Calculated c-axis product of resistivity and mean free path, maximum zone-centre phonon frequency without LO shift, shear modulus and basal-plane Drude plasma energy of crystals that contain copper

We calculated the c-axis product of resistivity and mean free path, maximum zone-centre phonon frequency without LO shift, shear modulus and basal-plane Drude plasma energy of 9 crystals that contain copper with r2SCAN. The calculations were run in the unnamed code. The results are in the table.

| crystal | structure | c-axis product of resistivity and mean free path (×10⁻¹⁶ Ω m²) | max. phonon at Γ, no LO shift (cm⁻¹) | shear modulus (GPa) | basal-plane Drude plasma energy (eV) |
|---|---|---|---|---|---|
| Al3CoCu | P3m1 | 24.65 | 390.74 | 94 | 5.14 |
| Al3CuPt | P3m1 | 20.42 | 376.84 | 80 | 5.62 |
| AlCuRu2 | I-4m2 | 10.59 | 298.29 | 68 | 4.23 |
| NiCuRu | P3m1 | 8.92 | 273.21 | 98 | 6.62 |
| Cu2RuMo | P4/mmm | 28.47 | 254.22 | 73 | 7.12 |
| NiCu2Pt | I4/mmm | 10.05 | 247.56 | 57 | 6.28 |
| Cu2AgRu | P3m1 | 13.55 | 241.17 | 53 | 6.85 |
| AlCuAu2 | I-4m2 | 15.47 | 219.04 | 25 | 7.23 |
| CuAuSn2 | P-3m1 | 11.90 | 203.88 | 32 | 8.28 |

There is a trend in the table. Crystals with a higher basal-plane Drude plasma energy tend to have a lower maximum zone-centre phonon frequency without LO shift. Compare Al3CoCu with AlCuRu2. The basal-plane Drude plasma energy is higher for Al3CoCu (5.14 eV) than for AlCuRu2 (4.23 eV). But the maximum zone-centre phonon frequency without LO shift of Al3CoCu (390.74 cm⁻¹) is higher than that of AlCuRu2 (298.29 cm⁻¹). The maximum zone-centre phonon frequency without LO shift is highest for Al3CoCu, at 390.74 cm⁻¹. It is lowest for CuAuSn2, at 203.88 cm⁻¹.